Calculated values (PET-OMAD-S, UPET) of the density and volume per atom are listed for 9 crystals of space group Pnma. The mean atomic mass is not a calculated result. It follows from the formula.

<table>
<tr><th>crystal</th><th>mean atomic mass (u)</th><th>density (g/cm³)</th><th>volume per atom (Å³)</th></tr>
<tr><td>HfIn</td><td>146.7</td><td>11.142</td><td>21.9</td></tr>
<tr><td>Pt2Ge3</td><td>121.6</td><td>11.688</td><td>17.3</td></tr>
<tr><td>RuGe</td><td>86.8</td><td>9.995</td><td>14.4</td></tr>
<tr><td>ReP3</td><td>69.8</td><td>7.583</td><td>15.3</td></tr>
<tr><td>BaCl2</td><td>69.4</td><td>4.058</td><td>28.4</td></tr>
<tr><td>BaF2</td><td>58.4</td><td>5.519</td><td>17.6</td></tr>
<tr><td>GeS</td><td>52.3</td><td>4.418</td><td>19.7</td></tr>
<tr><td>Ni2Si</td><td>48.5</td><td>7.571</td><td>10.6</td></tr>
<tr><td>K2ZrO3</td><td>36.2</td><td>3.440</td><td>17.5</td></tr>
</table>

- Range of the density: from 3.440 g/cm³ for K2ZrO3 to 11.688 g/cm³ for Pt2Ge3.
- The mean atomic mass tends to be higher where the density is higher.
- Counterexample: Ni2Si and BaCl2. Density: 7.571 g/cm³ and 4.058 g/cm³. Mean atomic mass: 48.5 u and 69.4 u. So Ni2Si has the higher density and yet the lower mean atomic mass.
- BaCl2 has the heavier atoms but is still the less dense of the two. The reason is that its atoms take up more room: 28.4 Å³ per atom against 10.6 Å³ for Ni2Si. Density is the mean atomic mass divided by the volume per atom, so the larger volume outweighs the heavier atoms.